The table below gives calculated values of the mean nearest-neighbour distance and density for 8 crystals of space group P2/m. All calculations used LDA as implemented in SIESTA.

```
crystal,mean nearest-neighbour distance (Å),density (g/cm³)
Au3PtSn4,2.7597,12.15
Ag3PtSn4,2.7440,9.61
Cu3PtSn4,2.5950,9.67
TaWSe4,2.5590,9.42
Pt2Se3S,2.4571,9.48
Al6CoNiCu4,2.4416,5.86
HfNb7N8,2.1591,9.29
NaZnO4,1.6490,4.15
```

The mean nearest-neighbour distance ranges from 1.6490 Å for NaZnO4 to 2.7597 Å for Au3PtSn4. Across the table, mean nearest-neighbour distance and density broadly rise together. Exceptions do occur. Ag3PtSn4 has a larger mean nearest-neighbour distance than Cu3PtSn4 (2.7440 Å against 2.5950 Å), yet its density is lower (9.61 g/cm³ against 9.67 g/cm³).